**Results: net spin moments per atom of crystals of space group R-3m that contain fluorine**

This section reports the net spin moments per atom of 9 crystals of space group R-3m that contain fluorine. The values were calculated with VASP, using r2SCAN. The geometries were taken from an earlier relaxation with PBE+U. Mean atomic masses were derived from the formulas and are not outputs of the calculations.

```
crystal      net moment per atom (μB)  mean atomic mass (u)
FeCu5F8                          0.00                 37.54
NiCu5F8                          0.21                 37.74
Cs2TiNi3F12                      0.11                 39.87
Cs4CaFe3F12                      0.20                 48.36
K4CaFe3F12                       0.20                 29.60
Cs2CoAgF6                        0.00                 54.66
Rb4CaFe3F12                      0.20                 38.87
Rb2Ni3CuF12                      0.17                 35.47
Cs2Fe3SnF12                      0.67                 43.34
```

Within this set, the net spin moment per atom cannot be inferred from the mean atomic mass in any clear way.